Using G0W0@PBE in VASP, we calculated the band gaps of 10 crystals that contain tin, and the results are listed below. The structures used here had been relaxed beforehand with a different method, rVV10. Mean atomic mass needs no calculation of the crystal. It is fixed by the formula.

| crystal | structure | mean atomic mass (u) | band gap (eV) |
|---|---|---|---|
| Sn4TeSeS2 | Pm | 93.2 | 0.83 |
| GeSnSe2 | P2_1/m | 87.3 | 0.93 |
| SnO | Pmn2_1 | 67.4 | 2.19 |
| SnSeS | P3m1 | 76.6 | 1.18 |
| Ca2TiSnO6 | P4mm | 34.3 | 3.60 |
| GeSnSe2 | Pmn2_1 | 87.3 | 0.83 |
| Ba2TiSnO6 | P4/mmm | 53.7 | 2.91 |
| SnSe | Pnma | 98.8 | 0.91 |
| TiSnSe2S2 | P3m1 | 64.8 | 0.85 |
| Sr2TiSnO6 | P4/mmm | 43.8 | 3.60 |

There is a general tendency for the mean atomic mass to be lower in crystals whose band gap is larger. Counterexample: SnSe, band gap 0.91 eV, mean atomic mass 98.8 u, against GeSnSe2 (Pmn2_1), band gap 0.83 eV, mean atomic mass 87.3 u. The band gap is larger for SnSe, the mean atomic mass higher. Splitting the table, the 6 entries that contain selenium come out at a mean band gap of 0.92 eV, compared with 3.08 eV for the remainder.